A table of crystals that contain oxygen with maximum atomic spin moment and band gap on the k-point mesh

Here are 12 crystals that contain oxygen. We calculated their maximum atomic spin moment and band gap on the k-point mesh with PBE+U, using VASP. Zero stands for any gap under 0.1 eV. One column doesn't come from the calculations: the mean atomic mass. You get that from the formula.

```
crystal      structure  max. spin moment of an atom (μB)  mean atomic mass (u)  gap on the k-point mesh (eV)
MgCr3Ni4O12       Im-3                              2.95                  30.4                           0.0
BaFe4O6           C2/m                              4.11                  41.5                           0.1
MnCrBi2O6         C2/c                              3.87                  62.1                           1.0
Na2Li6MnO6      P6_3cm                              2.88                  15.9                           1.1
Li2V3FeO8       Cmc2_1                              4.29                  25.0                           1.2
Cr6MoO12           R-3                              2.98                  31.6                           1.4
Li3MnFe3O8        R-3m                              4.28                  24.8                           1.7
Li4Fe3O6            P1                              4.23                  22.4                           1.9
ScNbCo2O6           R3                              2.71                  35.2                           2.3
BaSrCoO3          C2/c                              2.56                  55.3                           2.4
Li5VO5            C2/c                              0.00                  15.1                           2.7
Gd2MoGeO8          I-4                              6.84                  50.9                           2.8
```

The maximum atomic spin moment runs from 0.00 μB for Li5VO5 up to 6.84 μB for Gd2MoGeO8. In this set of crystals, the mean atomic mass and the maximum atomic spin moment don't show a clear connection. Calculations like these do not show if all these crystals can be made. Some of them exist only on paper.